# Calculated densities of crystals of space group Fm-3m

The densities listed here for 13 crystals of space group Fm-3m are calculated values (PBE, VASP). The mean atomic mass is taken from the formula, not computed.

```
crystal  density (g/cm³)  mean atomic mass (u)
Pt6IrGe             19.3                   179
GaIr3               18.0                   162
Pt                  17.4                   195
MnGa3                7.3                    66
Pr3B                 7.0                   108
Zr2PbH6              5.4                    44
IrGeF6               4.9                    47
Si3Ge                4.2                    39
NaTi2B6              3.5                    20
BiP6                 3.3                    56
CaPtCl6              2.8                    56
TiMnH6               2.2                    14
Mg                   1.4                    24
```

Crystals with a higher mean atomic mass tend to have a higher density. An exception: CaPtCl6 has a higher mean atomic mass than Si3Ge (56 u against 39 u), yet its density is lower (2.8 g/cm³ against 4.2 g/cm³).

Although its atoms are heavier, CaPtCl6 is less dense than Si3Ge. The reason is the volume per atom, 32.8 Å³ for CaPtCl6 against 15.7 Å³ for Si3Ge, since density is mean atomic mass over volume per atom. The 3 crystals that contain iridium have a mean density of 14.1 g/cm³, the others one of 5.5 g/cm³. The density ranges from 1.4 g/cm³ for Mg to 19.3 g/cm³ for Pt6IrGe.